### Table of lattice parameter a and net spin moment per atom: crystals of space group I-4m2

This table holds lattice parameter a and net spin moment per atom of 6 crystals of space group I-4m2, all worked out by calculation in the unnamed code with LDA.

```
crystal,a (Å),net moment per atom (μB)
Mn2SeO,3.0756,1.5
Li2FeNiO4,3.9230,0.4
SrVNiAs2,3.8934,0.2
CaCoNiSn2,4.1797,0.1
FeO,3.1069,0.0
MnO,3.2699,0.0
```

Knowing the net spin moment per atom of a crystal in this table says little about its lattice parameter a.